### Results for crystals of space group R-3: minimum direct gap and effective electron mass

The table lists the minimum direct gap and effective electron mass of 14 crystals of space group R-3, calculated with PBE in CP2K. Prior to these calculations, the structures were relaxed with PBEsol. Unlike the other columns, the mean atomic mass was derived from the chemical formula rather than from the calculations.

| crystal | mean atomic mass (u) | minimum direct gap (eV) | electron mass (mₑ) |
|---|---|---|---|
| In6WO12 | 56.0 | 2.161 | 0.25 |
| In6TeO12 | 53.1 | 1.137 | 0.17 |
| Sr3TeO6 | 48.6 | 3.643 | 0.47 |
| GaInO3 | 46.5 | 1.882 | 0.18 |
| La2ScAlO6 | 44.6 | 4.656 | 1.27 |
| Na2WSnO6 | 44.5 | 3.003 | 0.56 |
| AlGaIn2O6 | 42.2 | 2.025 | 0.23 |
| SnSiO3 | 39.0 | 3.081 | 0.84 |
| Li2TaNbO6 | 38.4 | 3.086 | 0.62 |
| Na2MoSnO6 | 35.7 | 2.506 | 0.69 |
| Li2NbSbO6 | 32.5 | 3.199 | 0.69 |
| CaMgC2O6 | 18.4 | 5.506 | 1.96 |
| Li8SnO6 | 18.0 | 4.039 | 0.60 |
| Li8GeO6 | 14.9 | 4.223 | 0.65 |

Among these crystals, the effective electron mass reached its maximum of 1.96 mₑ for CaMgC2O6 and its minimum of 0.17 mₑ for In6TeO12. Crystals with a larger minimum direct gap generally had a larger effective electron mass, although the trend was not strict. An exception was Sr3TeO6, whose minimum direct gap of 3.643 eV exceeded the 2.506 eV of Na2MoSnO6, while its effective electron mass of 0.47 mₑ was smaller than the 0.69 mₑ of Na2MoSnO6. Li8SnO6 and SnSiO3 also ran counter to the tendency, in that Li8SnO6 had a larger minimum direct gap than SnSiO3 (4.039 eV and 3.081 eV, respectively) but an effective electron mass that was smaller (0.60 mₑ compared with 0.84 mₑ).

Not all of the crystals considered here are known to be accessible in practice, since some exist only on paper, and calculations of this kind do not settle the question.